The table below lists 16 point defects in crystals that contain tungsten with their outward shift of the neighbours and maximum shift of a host atom. All of these values come from PBE calculations run in the unnamed plane-wave code.

| crystal | crystal structure | defect | mean outward shift of neighbours (Å) | max. shift of a host atom (Å) |
|---|---|---|---|---|
| Tl2WCl6 | Fm-3m | W vacancy, cell of 35 atoms | 0.4 | 0.765 |
| Hf2W2C3 | R-3m | Hf vacancy, cell of 27 atoms | −0.1 | 0.189 |
| WSe2 | – | Se vacancy, sheet, cell of 35 atoms | −0.1 | 0.158 |
| W2MoSi6 | Fmmm | Si vacancy (next to 3 Mo, 5 Si and 2 W), cell of 26 atoms | 0.0 | 0.124 |
| WMo3N4 | P-3m1 | W vacancy, cell of 31 atoms | 0.0 | 0.107 |
| TaW | Cmmm | Ta vacancy, cell of 31 atoms | −0.1 | 0.101 |
| NbWS4 | – | Nb vacancy, sheet, cell of 35 atoms | 0.1 | 0.094 |
| Hf2TiWC4 | C2/m | Ti-on-Hf antisite, cell of 32 atoms | 0.0 | 0.047 |
| W5Mo2C7 | Cm | C vacancy (site 6 of 7), cell of 41 atoms | 0.0 | 0.046 |
| ZrHfTi2W8 | P3m1 | Ti vacancy (next to 1 Hf, 3 Ti and 12 W), cell of 35 atoms | 0.0 | 0.046 |
| WMoN2 | Imm2 | W-on-Mo antisite, cell of 32 atoms | 0.0 | 0.032 |
| Nb2W | P-3m1 | W-on-Nb antisite, +1% biaxial strain in the (0001) plane, cell of 27 atoms | 0.0 | 0.029 |
| WMo | Cmmm | W vacancy, cell of 31 atoms | 0.0 | 0.028 |
| WMoO6 | P4mm | Mo-on-W antisite, cell of 32 atoms | 0.0 | 0.014 |
| HfWCN | P3m1 | C-on-N antisite, cell of 36 atoms | 0.0 | 0.011 |
| WMoSi2Ge2 | Amm2 | W-on-Mo antisite, cell of 36 atoms | 0.0 | 0.008 |

The maximum shift of a host atom is largest for the W vacancy in Tl2WCl6 (0.765 Å) and smallest for the W-on-Mo antisite in WMoSi2Ge2 (0.008 Å). The maximum shift of a host atom and the outward shift of the neighbours seem unrelated for these crystals, at least in any way the table makes clear.